Crystals of space group P-43m that contain antimony: shear modulus, lattice parameter a, bulk modulus and formation energy

This data set lists the shear modulus, lattice parameter a, bulk modulus and formation energy of 6 crystals of space group P-43m that contain antimony. All values were calculated with PET-OMat-S+D3(BJ) in UPET.

```
crystal   shear modulus (GPa)  a (Å)  bulk modulus (GPa)  formation energy (eV/atom)
Al4SbAs3                   35  5.793                  67                      -0.297
Al4Sb3As                   30  6.033                  58                      -0.126
In4SbP3                    27  6.058                  56                      -0.109
Ga3InSb4                   25  6.235                  47                      -0.061
In4Sb3P                    20  6.386                  47                      -0.041
GaIn3Sb4                   19  6.443                  44                      -0.036
```

Ordering the table by lattice parameter a gives precisely the order obtained by formation energy.